Films that contain sulfur: surface energy and mean nearest-neighbour distance

The table below lists the surface energy and mean nearest-neighbour distance of 14 films that contain sulfur, calculated with PET-OMAD-S in UPET.

\begin{tabular}{lrrrr}
\hline
crystal & crystal structure & film & surface energy (J/m²) & mean nearest-neighbour distance (Å) \\
\hline
Sc6As2S(010) & C2/m & 3.7 Å & 1.285 & 2.5736 \\
TiS(10-10) & NiAs type & 8.5 Å & 1.079 & 2.3755 \\
PdPtS2(110) & Pmm2 & 9.0 Å & 0.883 & 2.2700 \\
NaYS2(11-20) & R-3m & 8.0 Å & 0.863 & 2.6444 \\
ReMoTe2S2(110) & Imm2 & 15.0 Å & 0.593 & 2.4673 \\
SnPbSeS(11-20) & P3m1 & 6.2 Å & 0.441 & 2.6141 \\
MgZnCd2S4(11-20) & P3m1 & 10.0 Å & 0.405 & 2.3903 \\
LiAlS2(11-20) & R3m & 7.6 Å & 0.382 & 2.2162 \\
La2SnS5(100) & Pbam & 4.0 Å & 0.305 & 2.6894 \\
Cd2SeS(100) & Pmn2\_1 & 4.2 Å & 0.303 & 2.4804 \\
Pb5TeSe2S2(100) & I4mm & 8.6 Å & 0.279 & 2.8316 \\
Pb2SeS(11-20) & R-3m & 4.3 Å & 0.264 & 2.7318 \\
Cd2HgTeS2(11-20) & P3m1 & 8.6 Å & 0.230 & 2.5318 \\
CsCSN(100) & Pnma & 12.3 Å & 0.100 & 1.7748 \\
\hline
\end{tabular}

Knowing the mean nearest-neighbour distance of one of these crystals doesn't tell you much about its surface energy. Although TiS(10-10) and MgZnCd2S4(11-20) are close in mean nearest-neighbour distance (2.3755 Å against 2.3903 Å), their surface energies are well apart, at 1.079 J/m² and 0.405 J/m². The lowest surface energy belongs to CsCSN(100), at 0.100 J/m². The highest belongs to Sc6As2S(010), at 1.285 J/m².